# Crystals that contain platinum: density and mean nearest-neighbour distance

The table that follows gathers 14 crystals that contain platinum together with their density and mean nearest-neighbour distance. The values are not measured but calculated, with RPBE as implemented in VASP 6.6.1. Unlike the other columns, the mean atomic mass requires no calculation of the kind described here, since it is fixed by the formula.

| crystal | structure | density (g/cm³) | mean nearest-neighbour distance (Å) | mean atomic mass (u) |
|---|---|---|---|---|
| AuPt | P4/mmm | 19.072 | 2.868 | 196.03 |
| YPt5 | P6/mmm | 15.735 | 2.770 | 177.38 |
| Pt2Si | I4/mmm | 14.444 | 2.502 | 139.41 |
| PtWSi | half-Heusler | 12.770 | 2.581 | 135.67 |
| Al2PtIr | P4/mmm | 12.630 | 2.652 | 110.32 |
| Ni3Pt3SiGe2 | Pm | 12.175 | 2.407 | 103.85 |
| PtSi | Pnma | 11.892 | 2.447 | 111.58 |
| Cu6PdPt | Fm-3m | 10.634 | 2.661 | 85.35 |
| Ga2Pt | antifluorite | 9.969 | 2.625 | 111.51 |
| Ti2CoPt | P4/mmm | 9.747 | 2.675 | 87.44 |
| Pt2Si3 | P6_3/mmc | 9.579 | 2.488 | 94.88 |
| Ni2Pt2RuSi4 | P3m1 | 8.729 | 2.376 | 80.11 |
| Ni4PtSi3 | R3 | 8.617 | 2.326 | 64.26 |
| Ni2Pt2MoSi4 | P3m1 | 8.502 | 2.396 | 79.54 |

A larger mean nearest-neighbour distance goes, in most cases, with a higher density. A counterexample: Ti2CoPt (mean nearest-neighbour distance 2.675 Å, density 9.747 g/cm³) and Pt2Si (mean nearest-neighbour distance 2.502 Å, density 14.444 g/cm³). The mean nearest-neighbour distance of Ti2CoPt is larger, yet its density is lower.